Below you'll find minimum direct gap and ionisation energy for 15 films that contain cadmium. These are calculated values. I used GPAW with PBE.

```
crystal           crystal structure                     film  minimum direct gap (eV)  ionisation energy (eV)
BaCd2BiSb(11-20)               P3m1                    9.9 Å                     0.43                   3.717
MgZnCdO3(001)                     –   9 Å, Cd at the surface                     0.25                   4.482
CdGe2Te3(11-20)                   –  13 Å, Cd at the surface                     0.93                   4.679
CdSnTe3(11-20)                  R3m                    4.4 Å                     1.18                   5.037
CdGeAs2(110)                  I-42d                    6.4 Å                     0.56                   5.078
BeCd2Se2S(010)                 Imm2                    6.1 Å                     1.35                   5.175
BeCdHgTe3(11-20)               P3m1                    8.9 Å                     1.28                   5.231
CdHg2Te2S(11-20)               P3m1                    9.1 Å                     0.93                   5.259
Tl2CdSnTe4(100)               I-42m                    8.7 Å                     1.11                   5.410
CdSnP2(11-20)                   R3m                    4.2 Å                     1.43                   5.528
ZnCdO2(11-20)                  P3m1                    5.2 Å                     1.13                   5.793
Zn2CdSeS2(100)                 Imm2                    4.0 Å                     2.29                   5.830
Cs2CdCl4(100)                I4/mmm                    8.1 Å                     3.36                   5.834
Zn2CdSe3(11-20)                P3m1                    4.2 Å                     2.16                   5.834
Zn2CdO3(010)                   Imm2                    5.1 Å                     1.27                   6.108
```

Cs2CdCl4(100) has the largest minimum direct gap, at 3.36 eV. MgZnCdO3(001) has the smallest, at 0.25 eV. Minimum direct gap and ionisation energy tend to go together. Where the minimum direct gap is larger, the ionisation energy is usually higher too. ZnCdO2(11-20) and BeCd2Se2S(010) are a counterexample. With 1.35 eV against 1.13 eV, BeCd2Se2S(010) has the larger minimum direct gap. But its ionisation energy is lower: 5.175 eV, against 5.793 eV for ZnCdO2(11-20). I split the table. The 3 crystals that contain selenium average 1.93 eV in minimum direct gap. The remaining ones average 1.16 eV.